Point defects in crystals that contain selenium: maximum shift of a host atom and gap between filled and empty levels

Data: maximum shift of a host atom and gap between filled and empty levels of 9 point defects in crystals that contain selenium, each value calculated in the unnamed code with PBEsol.

| crystal | crystal structure | defect | max. shift of a host atom (Å) | gap between filled and empty levels (eV) |
|---|---|---|---|---|
| MgZn6Te2Se5 | R3m | Se vacancy (site 3 of 5), cell of 41 atoms | 0.68 | 0.403 |
| LiAlCo4Se8 | F-43m | Li-on-Co antisite, cell of 28 atoms | 0.34 | 0.000 |
| Zn2CdSe3 | P6_3mc | Zn vacancy (site 1 of 2), cell of 47 atoms | 0.34 | 0.000 |
| Zn3Be2SeS4 | R3m | Se-on-S antisite (site 2 of 4), cell of 40 atoms | 0.10 | 2.092 |
| Ga2SeS2 | I4_1md | Ga vacancy, cell of 39 atoms | 1.11 | 0.327 |
| InCuSe2 | I-42d | In vacancy, cell of 31 atoms | 0.21 | 0.000 |
| Sc2Se3 | R-3 | Sc vacancy (site 2 of 3), cell of 39 atoms | 0.07 | 0.000 |
| PtSe2 | – | Se vacancy, sheet, cell of 35 atoms | 0.08 | 0.704 |
| TaNbWSe4S2 | – | S vacancy (next to 2 Ta and 1 W), sheet, cell of 26 atoms | 0.12 | 0.149 |

Of the crystals in the table, 3 contain sulfur. Their mean gap between filled and empty levels is 0.856 eV, against 0.184 eV for the remaining ones. For these crystals, the gap between filled and empty levels gives no clear indication of the maximum shift of a host atom.